We look at 9 point defects in crystals that contain germanium in this table. The maximum gap near the Fermi level and maximum atomic spin moment were calculated with HSE06@PBE, using GPAW. Before these calculations, the structures had been relaxed with PBEsol.

```
crystal    crystal structure                                      defect  max. gap near the Fermi level (eV)  max. spin moment of an atom (μB)
SiGeS4                   I-4                  Cl-doped, cell of 30 atoms                                 1.2                               0.2
MgGeN2                Pna2_1                   C-doped, cell of 32 atoms                                 1.8                               0.2
Ge2SiN4                   Pm                   C-doped, cell of 28 atoms                                 2.1                               0.2
Si3Ge3N8                 P-6                Ge vacancy, cell of 41 atoms                                 2.4                               0.3
GeO2                  P3_221                                    16.7% Bi                                 2.6                               0.2
HfSi2GeO8                I-4  Si vacancy (site 1 of 2), cell of 23 atoms                                 2.6                               0.4
GeC3O8                    C2                                     12.5% N                                 2.7                               0.3
SiGeN2O                 P2_1                Si vacancy, cell of 29 atoms                                 2.7                               0.4
GeSnO4                  Cmmm            F interstitial, cell of 25 atoms                                 3.0                               0.4
```

- Of all crystals here, the F interstitial in GeSnO4 has the largest maximum gap near the Fermi level: 3.0 eV. Cl-doped SiGeS4 has the smallest maximum gap near the Fermi level: 1.2 eV.
- Compare the maximum atomic spin moment with the maximum gap near the Fermi level. On the whole, a larger maximum atomic spin moment comes with a larger maximum gap near the Fermi level.
- Compare the Si vacancy in HfSi2GeO8 with GeC3O8 with 12.5% N. The maximum atomic spin moment is 0.4 μB for the Si vacancy in HfSi2GeO8 and 0.3 μB for GeC3O8 with 12.5% N. By the tendency, you would expect the opposite of what we find: the maximum gap near the Fermi level of the Si vacancy in HfSi2GeO8 is smaller, 2.6 eV against 2.7 eV.